# Calculated electron affinity, ionisation energy and minimum direct gap for films that contain indium

Below are 11 films that contain indium, each with its electron affinity, ionisation energy and minimum direct gap as calculated with r2SCAN+D3(BJ)-ATM in the unnamed code.

| crystal | crystal structure | film | electron affinity (eV) | ionisation energy (eV) | minimum direct gap (eV) |
|---|---|---|---|---|---|
| InN(10-10) | wurtzite | 9.2 Å | 4.74 | 5.2 | 0.5 |
| In2AgAsSe2(100) | I-4m2 | 4.3 Å | 4.17 | 4.8 | 0.6 |
| In2O3(010) | Pbcn | 8.3 Å | 5.73 | 6.5 | 0.8 |
| In4CdSb4S(11-20) | R3m | 6.8 Å | 4.27 | 4.9 | 0.9 |
| AlGaIn4As6(010) | Cm | 18.9 Å | 4.12 | 5.1 | 0.9 |
| GaInSb2(100) | Pmn2_1 | 8.9 Å | 3.88 | 4.8 | 1.1 |
| Sc3InN4(110) | P4/mmm | 9.1 Å | 2.60 | 4.0 | 1.4 |
| ScInN2(11-20) | P3m1 | 8.9 Å | 3.17 | 4.7 | 1.6 |
| YScInN3(010) | Imm2 | 9.5 Å | 2.29 | 3.9 | 1.8 |
| Al3InBAs5(11-20) | R3m | 3.9 Å | 3.74 | 5.5 | 1.9 |
| GaInF6(11-20) | R-3 | 10.3 Å | 5.89 | 10.1 | 4.2 |

The ionisation energy ranges from 3.9 eV for YScInN3(010) up to 10.1 eV for GaInF6(11-20). Crystals with a larger electron affinity mostly have a higher ionisation energy too.

Compare In2AgAsSe2(100) and Al3InBAs5(11-20). The electron affinity of In2AgAsSe2(100) is larger, 4.17 eV against 3.74 eV, but its ionisation energy is lower: 4.8 eV against 5.5 eV. Split the table: 3 crystals contain gallium. Their mean ionisation energy is 6.7 eV, against 4.9 eV for the rest.